Calculations with PBEsol in the unnamed plane-wave code gave the degree of spin polarisation near the Fermi level and elastic constant C33 of 10 crystals of space group P-6m2. The table shows the results.

| crystal | degree of spin polarisation (%) | C33 (GPa) |
|---|---|---|
| VTl2CS | 62.66 | 163 |
| CoCu2Ag | 50.96 | 261 |
| Mn2CoIrGe2 | 3.92 | 270 |
| Fe3Ge2 | 23.99 | 348 |
| Co3Ge2 | 30.75 | 367 |
| HfCrN2 | 30.33 | 580 |
| Ti3CrN4 | 19.69 | 696 |
| NbVC2 | 0.42 | 697 |
| TiTaCN | 0.64 | 755 |
| TiV2CN2 | 8.58 | 809 |

The lowest degree of spin polarisation near the Fermi level belongs to NbVC2 (0.42 %). The highest belongs to VTl2CS (62.66 %). The degree of spin polarisation near the Fermi level tends to fall as the elastic constant C33 rises. When the elastic constant C33 is higher, the degree of spin polarisation near the Fermi level is mostly lower. HfCrN2 and Mn2CoIrGe2 go against this trend. HfCrN2 has the higher elastic constant C33 of the two, 580 GPa against 270 GPa. Yet its degree of spin polarisation near the Fermi level is higher: 30.33 % against 3.92 %.